The formation energy and density in this table belong to 14 crystals that contain nitrogen and result from calculations with RPBE in SIESTA. You do not need a calculation for the mean atomic mass, since the formula already gives it.

| crystal | formation energy (eV/atom) | density (g/cm³) | mean atomic mass (u) |
|---|---|---|---|
| TiN (rock salt) | -1.765 | 5.25 | 31 |
| ScAlN2 (P3m1) | -1.469 | 3.25 | 25 |
| TiNbN2 (P4/mmm) | -1.384 | 6.69 | 42 |
| Ti2Ta2VN5 (I4mm) | -1.330 | 9.44 | 58 |
| La4As3N (Pm-3m) | -1.293 | 5.85 | 99 |
| AlN (rock salt) | -1.256 | 4.00 | 20 |
| NbN (WC type) | -1.190 | 7.98 | 53 |
| NbN (NiAs type) | -1.160 | 8.12 | 53 |
| HfTiWN3 (P3m1) | -1.121 | 11.66 | 75 |
| TaVN (P4/nmm) | -0.877 | 11.41 | 82 |
| TiCrN (P3m1) | -0.867 | 5.65 | 38 |
| La3AlN (Pm-3m) | -0.777 | 5.58 | 92 |
| NbMoN2 (Pmm2) | -0.775 | 8.39 | 54 |
| ZnGeN2 (P3m1) | 0.019 | 5.53 | 42 |

Of all entries, HfTiWN3 shows the highest density (11.66 g/cm³) and ScAlN2 the lowest (3.25 g/cm³). Sort the table by density, and the mean atomic mass mostly increases along with it.

NbN (NiAs type) and La3AlN go against the tendency. The density of NbN (NiAs type) is higher (8.12 g/cm³, compared with 5.58 g/cm³), and still its mean atomic mass is lower: 53 u compared with 92 u. Why is La3AlN less dense than NbN (NiAs type) when its atoms weigh more? Its atoms occupy 27.3 Å³ each, while those of NbN (NiAs type) occupy 10.9 Å³, and this more than makes up for the extra mass. Split the table into the 3 crystals that contain aluminium and the rest. The mean density is 4.28 g/cm³ in the first group and 7.82 g/cm³ in the second.